**Poisson's ratio, elastic constant C33, longitudinal speed of sound and volume per atom for crystals that contain chlorine**

20 crystals that contain chlorine, each with its Poisson's ratio, elastic constant C33, longitudinal speed of sound and volume per atom. The numbers come from my PET-OMat-S calculations in UPET.

```
crystal              Poisson's ratio  C33 (GPa)  longitudinal speed of sound (km/s)  volume per atom (Å³)
NaHgCl2 (P4/mmm)               0.414         38                               2.665                  26.0
Ag2Cl (CdI2 type)              0.413        121                               3.057                  20.0
Cs2HfPCl (P-6m2)               0.388         46                               2.899                  39.9
Sr2SbCl (P3m1)                 0.356         38                               3.088                  40.6
Cs2ZrPCl (P-6m2)               0.354         43                               3.068                  40.6
CdPb2Cl6 (P-31m)               0.349         37                               3.213                  30.1
K2CdCl4 (I4/mmm)               0.331         36                               3.473                  31.4
CaSnPbCl6 (P312)               0.329         32                               3.519                  31.0
CsNiCl3 (P6_3/mmc)             0.323         48                               2.624                  27.7
Cs2SnPbCl6 (P4/mmm)            0.315         49                               3.082                  36.8
K3Co2Cl7 (I4/mmm)              0.314         45                               3.980                  25.6
BaClF (P4/nmm)                 0.306         58                               3.843                  24.3
LaClO (P4/nmm)                 0.297         80                               4.550                  19.9
CaClF (P4/nmm)                 0.292         50                               5.219                  17.7
SrClF (P4/nmm)                 0.290         65                               4.503                  20.4
Fe2NCl (P3m1)                  0.287         91                               4.771                  13.3
CsRbICl (P4mm)                 0.283         10                               2.113                  50.7
NaTiNCl (R3m)                  0.267        119                               6.008                  15.2
BaHfCCl (R3m)                  0.254        108                               4.089                  21.0
Zr2NCl (P-6m2)                 0.216        229                               5.942                  15.4
```

Where the Poisson's ratio is higher, the longitudinal speed of sound is mostly lower. K2CdCl4 and CsRbICl go against this. K2CdCl4 has the higher Poisson's ratio (0.331 against 0.283), yet its longitudinal speed of sound is higher: 3.473 km/s against 2.113 km/s. Some of these crystals exist only on paper. Whether all of them can be made is not something these calculations show.